Crystals that contain copper: band gaps

Listed below are the band gaps of 14 crystals that contain copper, as calculated with r2SCAN0 in VASP 6.6.1. Before these calculations, the crystal structures had been relaxed with PBEsol. Unlike the other columns, the mean atomic mass was not calculated but taken from the formula.

```
crystal     structure  band gap (eV)  mean atomic mass (u)
ScAlCu2O4       P-3m1            4.5                 32.88
ScAlCu2O4        C2/m            4.4                 32.88
KCuO2            Cmcm            4.0                 33.66
ScGaCu2O4       P-3m1            3.5                 38.22
Cr2CuAgO4        C2/m            4.1                 42.43
ScInCu2O4       P-3m1            3.1                 43.86
ScInCu2O4        C2/m            3.5                 43.86
CuCl         wurtzite            3.4                 49.50
K6CuAuO2        P-6m2            2.6                 52.71
AlCuTeS    I2_12_12_1            2.6                 62.55
CuBr         wurtzite            3.2                 71.72
Rb6CuAuO2       P-6m2            2.8                 80.53
CuI          wurtzite            3.8                 95.22
Cs6CuAuO2       P-6m2            3.3                109.00
```

The band gap decreases steadily down the group: ScAlCu2O4 (P-3m1) 4.5 eV, ScGaCu2O4 3.5 eV, ScInCu2O4 (P-3m1) 3.1 eV. Sorting by band gap brings out a trend: the mean atomic mass is mostly lower where the band gap is larger, even if not in every case. One exception is CuI: its band gap is larger than that of ScInCu2O4 (P-3m1) (3.8 eV against 3.1 eV), yet its mean atomic mass is higher, at 95.22 u against 43.86 u. Averaged over the 3 crystals that contain gold, the band gap is 2.9 eV, against 3.6 eV for the rest.